Change in volume per atom and distance to the site's neighbours of point defects in crystals that contain nickel

Here we turn to 11 point defects in crystals that contain nickel. Their change in volume per atom and distance to the site's neighbours, as calculated with SevenNet-0 in SevenNet, are listed in the table that follows.

```
crystal  crystal structure                                                              defect  change in volume (%)  mean distance to neighbours (Å)
Zr2Ni               I4/mcm                                                              25% Pt                  3.25                            2.806
NiSi                  Pnma                                          Ti-doped, cell of 32 atoms                  1.79                            2.599
NiCO3                 R-3c                                          Li-doped, cell of 40 atoms                  1.54                            2.159
NiRu                  R-3m                                          Pt-doped, cell of 32 atoms                  1.08                            2.681
YNi2Si2             I4/mmm                                                              10% Cu                  0.59                            2.374
NiF2                rutile  O-doped, −0.8% biaxial strain in the (001) plane, cell of 24 atoms                  0.48                            1.952
YNi2B2C             I4/mmm                                                              10% Cu                  0.47                            2.167
NiRu3                P-6m2  Fe-doped, +1% biaxial strain in the (0001) plane, cell of 36 atoms                  0.01                            2.586
MnNi             CsCl type                                          Fe-doped, cell of 32 atoms                 −0.45                            2.524
CoNiTe2              P-3m1                                                            16.7% Sb                 −0.67                            2.635
CoNiRu2               Pmmm                                                            6.25% Fe                 −0.76                            2.564
```

In this table, the change in volume per atom and the distance to the site's neighbours show no clear relation to each other.